We calculated the formation energy, Debye temperature and density of 9 crystals that contain cadmium with PET-OMat-S, using UPET 0.3.1, and the results are listed below. The mean atomic mass column is not computed by the method. It is fixed by the formula of each crystal.

| crystal | structure | formation energy (eV/atom) | elastic Debye temperature (K) | mean atomic mass (u) | density (g/cm³) |
|---|---|---|---|---|---|
| CdAg2SnSe4 | Ama2 | -0.283 | 144 | 95.3 | 5.399 |
| Cd2Ge2Bi3P | C2 | 0.113 | 145 | 128.5 | 6.565 |
| Cd5PbS6 | Cm | -0.584 | 174 | 80.1 | 4.811 |
| La2CdCu | P4/mmm | -0.237 | 183 | 113.4 | 6.874 |
| MgCd4Se5 | R3m | -0.748 | 192 | 86.9 | 4.925 |
| Mg3Zn2Cd5Se4S6 | P1 | -0.865 | 244 | 63.7 | 4.182 |
| Cd2SnS3 | P-3m1 | -0.471 | 260 | 73.3 | 5.472 |
| CaCdPCl | Pmm2 | -1.052 | 279 | 54.7 | 3.740 |
| CdCuGe2P4 | I-4 | -0.063 | 318 | 55.6 | 4.396 |

The Debye temperature ranges from 144 K for CdAg2SnSe4 up to 318 K for CdCuGe2P4. On the whole, a higher Debye temperature goes with a lower mean atomic mass in this table. Expect some exceptions. Not every pair follows this. For Cd2Ge2Bi3P the Debye temperature is 145 K and the mean atomic mass is 128.5 u. For CdAg2SnSe4 they are 144 K and 95.3 u. So the higher Debye temperature here comes with the higher mean atomic mass.